Electron affinity and band gap of films with (110) faces

Listed below are electron affinity and band gap of 6 films with (110) faces. Every value was calculated with WC using GPAW 26.7.0. All structures come from an earlier relaxation with HSE06, a different method.

| crystal | crystal structure | film | electron affinity (eV) | band gap (eV) |
|---|---|---|---|---|
| SiN2(110) | Pa-3 | 4.7 Å | 4.90 | 0.21 |
| GaAlAs2(110) | I-42d | 14.0 Å | 4.35 | 0.77 |
| AlInP2(110) | I-42d | 8.0 Å | 4.00 | 1.49 |
| Ga2GeTe(110) | I-42d | 12.6 Å | 3.95 | 0.58 |
| SrGeF6(110) | Fm-3m | 8.9 Å | 3.06 | 4.35 |
| ZnBeTe2(110) | I-42d | 8.3 Å | 3.01 | 2.32 |

Crystals with a larger band gap mostly have a smaller electron affinity, though not without exceptions. Compare GaAlAs2(110) with Ga2GeTe(110): GaAlAs2(110) has the larger band gap, 0.77 eV against 0.58 eV, and still its electron affinity (4.35 eV) is larger than that of Ga2GeTe(110) (3.95 eV). Looking at the electron affinity alone, the range runs from 3.01 eV for ZnBeTe2(110) to 4.90 eV for SiN2(110).